## Density and longitudinal speed of sound in a set of crystals of space group F-43m that contain cobalt

This section reports calculated density and longitudinal speed of sound for 12 crystals of space group F-43m that contain cobalt. All values come from MACE-MPA-0 calculations carried out in MACE.

```
crystal	density (g/cm³)	longitudinal speed of sound (km/s)
TiCo4W	10.6	5.47
MnCoOsSi	11.3	5.57
TaNbCo4	11.0	5.57
AlCoCuRu	8.2	5.73
Fe2CoGe	8.5	6.05
TiGaFeCo	7.8	6.31
TiAlCo4	7.1	6.39
FeCo4CuS8	5.0	6.48
AlCo4SiO8	4.9	7.04
TiAlFeCo	6.4	7.28
MgTi4CoO8	4.3	7.55
Al4CoCuO8	4.3	8.01
```

A mean density of 4.5 g/cm³ is found for the 3 crystals that contain oxygen, and one of 8.4 g/cm³ for those that do not. On balance, a higher longitudinal speed of sound goes with a lower density in this set. MnCoOsSi and TiCo4W illustrate an exception: the longitudinal speed of sound of MnCoOsSi (5.57 km/s) is higher than that of TiCo4W (5.47 km/s), but the density of MnCoOsSi (11.3 g/cm³) is higher than that of TiCo4W (10.6 g/cm³).

Whether every one of these crystals can actually be made is not something these calculations show. Some are known only on paper.